This table lists the Poisson's ratio and transverse speed of sound of 10 crystals that contain tantalum. All values were calculated with PET-OMat-S in UPET 0.3.1.

| crystal | structure | Poisson's ratio | transverse speed of sound (km/s) |
|---|---|---|---|
| TiTaO4 | Pnc2 | 0.333 | 3.3 |
| LaZrTaO6 | P312 | 0.321 | 2.9 |
| TaW3 | Cmmm | 0.321 | 2.4 |
| TiTa2NbO8 | C2/m | 0.313 | 3.5 |
| TaW5Mo2 | I4/mmm | 0.311 | 2.7 |
| TaVO4 | P2_1/c | 0.292 | 3.7 |
| Ta3NbC4 | C2/m | 0.262 | 3.7 |
| Ti2Ta3C5 | C2/m | 0.237 | 4.1 |
| Ta5NbB4 | P4/m | 0.235 | 3.5 |
| ZrTaW2Si8 | C222 | 0.229 | 3.8 |

In this set, Ti2Ta3C5 has the highest transverse speed of sound: 4.1 km/s. TaW3 lies at the other end, with 2.4 km/s. The transverse speed of sound and the Poisson's ratio tend to move in opposite directions in this table. A crystal with a higher transverse speed of sound will most often have a lower Poisson's ratio. A few may break the pattern. The trend does not hold for every pair. Compare TiTaO4 with TaW5Mo2. The transverse speed of sound of TiTaO4 is 3.3 km/s, that of TaW5Mo2 is 2.7 km/s. But the Poisson's ratio of TiTaO4 is higher, at 0.333 against 0.311. A further case is TaVO4 versus Ta5NbB4. TaVO4 has the higher transverse speed of sound, 3.7 km/s compared with 3.5 km/s. Even so, its Poisson's ratio is higher. It comes to 0.292, while Ta5NbB4 has 0.235. In this table, 3 crystals contain tungsten. Their mean transverse speed of sound is 3.0 km/s. The remaining crystals average 3.5 km/s.